### Crystals with the rock-salt structure compared by Fermi velocity and volume per atom

The table lists the Fermi velocity and volume per atom of 11 crystals with the rock-salt structure, calculated with optB88-vdW in CP2K 2026.2.

```
crystal,mean Fermi velocity (×10⁵ m/s),volume per atom (Å³)
BP,11.15,10.3
ZrN,10.08,12.3
GaS,8.13,18.6
ZrP,7.80,18.7
AlAs,7.13,19.0
AlP,6.22,16.5
TaAs,6.06,18.4
TaB,6.04,12.1
ScBi,5.99,27.6
VC,4.50,9.1
TiSi,3.45,16.6
```

Knowing the Fermi velocity of a crystal in this table does not allow a useful estimate of its volume per atom.